Computed values for crystals of space group P3m1 that contain sulfur: density, volume per atom and formation energy

The table below gives the density, volume per atom and formation energy of 9 crystals of space group P3m1 that contain sulfur, calculated with MACE-MPA-0 in MACE 0.3.16. The mean atomic mass is not a calculated result but follows from the formula.

```
crystal	density (g/cm³)	volume per atom (Å³)	formation energy (eV/atom)	mean atomic mass (u)
BaZrS3	4.19	25.8	-1.5243	64.9
Mg6SeS5	2.23	23.9	-1.3898	32.1
Mg3SeS2	2.43	24.6	-1.3569	36.0
Mg2Zn4SeS5	3.48	21.8	-0.9668	45.8
Cd5HgTe3S3	5.43	31.6	-0.4483	103.5
ZnHgPbS3	5.84	27.0	-0.3796	94.9
Sn3TeSeS	5.79	28.4	-0.3745	99.1
MnHgS2	5.35	24.8	-0.3315	79.9
Cu6Te2Se3S	5.89	21.3	-0.0989	75.5
```

The highest density in the table belongs to Cu6Te2Se3S, at 5.89 g/cm³, and the lowest to Mg6SeS5, at 2.23 g/cm³. The densities and formation energies broadly rise together: crystals with a higher density mostly show a higher formation energy. Compare BaZrS3 with Mg3SeS2: the density is 4.19 g/cm³ for BaZrS3 and 2.43 g/cm³ for Mg3SeS2, so higher for BaZrS3, whereas the formation energy of BaZrS3, −1.5243 eV/atom, is lower than that of Mg3SeS2, −1.3569 eV/atom. The comparison of ZnHgPbS3 with MnHgS2 gives a further exception. The density is 5.84 g/cm³ for ZnHgPbS3 and 5.35 g/cm³ for MnHgS2, so ZnHgPbS3 has the higher density, yet its formation energy of −0.3796 eV/atom is lower than the value of −0.3315 eV/atom for MnHgS2. The mean density is 2.71 g/cm³ for the 3 crystals that contain magnesium and 5.42 g/cm³ for the remainder.